**Density and lattice parameter a across crystals of space group F-43m that contain sulfur**

Using r2SCAN as implemented in GPAW 26.7.0, we obtain the density and lattice parameter a of 7 crystals of space group F-43m that contain sulfur, shown in the table. The mean atomic mass follows from the formula alone and is not a result of the calculations.

| crystal | density (g/cm³) | mean atomic mass (u) | a (Å) |
|---|---|---|---|
| V4FeS8 | 3.67 | 40 | 9.7760 |
| V4GaS8 | 3.82 | 41 | 9.7270 |
| AlMo4S8 | 4.74 | 51 | 9.7792 |
| Cu6BiPS8 | 4.81 | 55 | 10.6626 |
| MgIn4CdS8 | 4.43 | 61 | 10.8521 |
| ZnIn4CdS8 | 4.75 | 64 | 10.7722 |
| Au8S | 14.74 | 179 | 8.9809 |

The mean atomic mass and the density follow a common tendency, with a higher mean atomic mass generally going with a higher density. Compared with AlMo4S8, MgIn4CdS8 has a higher mean atomic mass (61 u against 51 u) but a lower density (4.43 g/cm³ against 4.74 g/cm³), contrary to the trend.

Compared with AlMo4S8, MgIn4CdS8 has heavier atoms but also more room per atom (22.82 Å³ against 17.98 Å³). Because density is the mean atomic mass divided by the volume per atom, the larger volume makes MgIn4CdS8 the less dense of the two. The density ranges from 3.67 g/cm³ for V4FeS8 to 14.74 g/cm³ for Au8S.